Results for crystals that contain magnesium: formation energy and net spin moment per atom

Using GPAW at the PBE level, I obtained the formation energy and net spin moment per atom of 8 crystals that contain magnesium, as listed below. The mean atomic mass is not a result of my calculations. It follows directly from the formula.

```
crystal	mean atomic mass (u)	formation energy (eV/atom)	net moment per atom (μB)
Mg2Co (CdI2 type)	36	0.24	0.41
Mg7V (I4/mmm)	28	0.15	0.00
MgCo7O8 (P3m1)	35	-0.86	1.31
MgCuO2 (Cm)	30	-1.46	0.22
Mg3ZnCoO5 (Imm2)	28	-1.97	0.30
MgV4Mn3O12 (Im-3)	29	-2.00	0.95
MgCoF4 (Cmmm)	27	-2.60	0.50
K2MgCrF6 (I4/mmm)	27	-2.86	0.40
```

In this table MgCo7O8 has the largest net spin moment per atom, 1.31 μB, and Mg7V the smallest, 0.00 μB. The mean atomic mass and the net spin moment per atom do not appear to be related in any clear way here. I average the net spin moment per atom separately: 0.69 μB for the 4 crystals that contain oxygen, and 0.33 μB for the rest.